The table lists the mean nearest-neighbour distance, Debye temperature and elastic constant C13 of 11 crystals that contain selenium. All values were calculated with Stillinger-Weber in LAMMPS 22 Jul 2025.

| crystal | mean nearest-neighbour distance (Å) | elastic Debye temperature (K) | C13 (GPa) |
|---|---|---|---|
| Cd6TeSe4S (P3m1) | 2.61 | 247.59 | 29.9 |
| Cd8TeSe4S3 (R3m) | 2.58 | 267.35 | 30.0 |
| Cd2SeS (R3m) | 2.55 | 288.90 | 30.1 |
| Hg4Te3Se (P3m1) | 2.73 | 143.85 | 31.9 |
| Cd2Hg3Te2Se3 (R3m) | 2.67 | 175.45 | 32.2 |
| Hg3Te2Se (P3m1) | 2.71 | 145.72 | 32.4 |
| Cd5HgSe2S4 (P3m1) | 2.54 | 277.36 | 32.8 |
| CdHg4Te4Se (I-4) | 2.72 | 151.85 | 36.0 |
| Cd2SeS (I-42d) | 2.56 | 289.19 | 37.3 |
| Hg5Se4S (R3m) | 2.60 | 172.28 | 38.6 |
| Zn2TeSe (I-42d) | 2.52 | 273.28 | 59.2 |

The largest mean nearest-neighbour distance here is 2.73 Å, for Hg4Te3Se. The smallest is 2.52 Å, for Zn2TeSe. In this table, the Debye temperature tends to be lower where the mean nearest-neighbour distance is larger. Cd2SeS (I-42d) and Zn2TeSe do not fit the tendency. The mean nearest-neighbour distance is 2.56 Å for Cd2SeS (I-42d) and 2.52 Å for Zn2TeSe. The Debye temperature is 289.19 K for Cd2SeS (I-42d) and 273.28 K for Zn2TeSe, so the Debye temperature of Cd2SeS (I-42d) is higher.